## A table of density and effective electron mass for crystals that contain barium

Here are 8 crystals that contain barium, each with its density and effective electron mass as calculated with PBEsol in Quantum ESPRESSO 7.5.

| crystal | density (g/cm³) | electron mass (mₑ) |
|---|---|---|
| Ba3Te2Se (P3m1) | 5.208 | 0.52 |
| CsBaH3 (cubic perovskite) | 3.374 | 0.48 |
| BaSrO4 (I422) | 5.388 | 0.59 |
| BaMgHfTiO6 (F-43m) | 6.276 | 0.35 |
| BaHgF4 (R-3m) | 6.814 | 0.57 |
| Ba2CaF6 (P-3m1) | 4.559 | 0.50 |
| Ba4Cl5F3 (P-43m) | 3.904 | 0.46 |
| RbBaI3 (Pnma) | 4.451 | 1.00 |

RbBaI3 has the largest effective electron mass in the table, at 1.00 mₑ. BaMgHfTiO6 has the smallest effective electron mass, at 0.35 mₑ. The effective electron mass does not follow the density in any clear way.